Data on films that contain oxygen: band gap and surface energy

Calculations with r2SCAN in the unnamed code provided the band gap and surface energy for the 12 films that contain oxygen in the following table.

```
crystal,crystal structure,film,band gap (eV),surface energy (J/m²)
ZnSnO3(001),C2/m,17.6 Å,1.976,0.79
Ba3Lu2O6(101),I4/mmm,4.2 Å,2.956,0.74
AlBiO3(11-20),R-3,10.1 Å,3.029,0.86
TiO2(110),rutile,9.7 Å,1.746,0.96
Nb2O5(010),Pmmn,19.3 Å,1.656,0.80
AuO(110),P2_1/c,10.9 Å,0.000,1.16
BaSrCa2Sb2O(100),I4mm,12.0 Å,0.000,0.97
SrSO3(010),P2_1/m,13.1 Å,4.458,0.65
BaO2(001),I4/mmm,6.9 Å,2.948,0.34
AlAgO2(10-10),R-3m,5.0 Å,0.000,1.73
KSbO3(10-11),R-3,13.6 Å,3.222,0.73
Zn2SiO4(010),Pbam,4.7 Å,2.172,1.21
```

Among these crystals, the highest surface energy belongs to AlAgO2(10-10), at 1.73 J/m², and the lowest to BaO2(001), at 0.34 J/m². Across the table, band gap and surface energy tend to move in opposite directions: where the band gap is larger, the surface energy is mostly lower. One case against the tendency: Zn2SiO4(010), with a larger band gap than Nb2O5(010) (2.172 eV against 1.656 eV), has a surface energy of 1.21 J/m², which is higher than the 0.80 J/m² of Nb2O5(010). Split by whether they contain barium, the crystals give mean values of surface energy of 0.68 J/m² for the 3 that do and 0.99 J/m² for those that do not.